**Films with (311) faces: surface energy and mean nearest-neighbour distance**

Each row gives one of 13 films with (311) faces. The columns hold the surface energy and mean nearest-neighbour distance, as calculated with r2SCAN in the unnamed plane-wave code.

| crystal | crystal structure | film | surface energy (J/m²) | mean nearest-neighbour distance (Å) |
|---|---|---|---|---|
| Mg2Si(311) | antifluorite | 11.4 Å | 1.3 | 2.595 |
| Mg2Ge(311) | antifluorite | 5.8 Å | 1.3 | 2.560 |
| VIr3(311) | Cu3Au type | 5.7 Å | 3.4 | 2.548 |
| Al2Pt(311) | antifluorite | 7.1 Å | 1.9 | 2.463 |
| GaFe3(311) | Cu3Au type | 4.3 Å | 2.1 | 2.433 |
| Co3Rh(311) | Cu3Au type | 6.5 Å | 2.5 | 2.411 |
| FeNi3(311) | Cu3Au type | 6.3 Å | 2.7 | 2.381 |
| SrF2(311) | fluorite | 10.6 Å | 1.0 | 2.372 |
| Ni3Si(311) | Cu3Au type | 6.3 Å | 2.5 | 2.261 |
| CaF2(311) | fluorite | 11.4 Å | 1.1 | 2.238 |
| MoO2(311) | fluorite | 8.9 Å | 2.1 | 1.997 |
| Cu2O(311) | Pn-3m | 7.6 Å | 1.3 | 1.832 |
| Li2O(311) | antifluorite | 5.5 Å | 1.6 | 1.770 |

The highest surface energy here is 3.4 J/m², for VIr3(311). The lowest is 1.0 J/m², for SrF2(311). The surface energy and the mean nearest-neighbour distance show no clear relation in this table.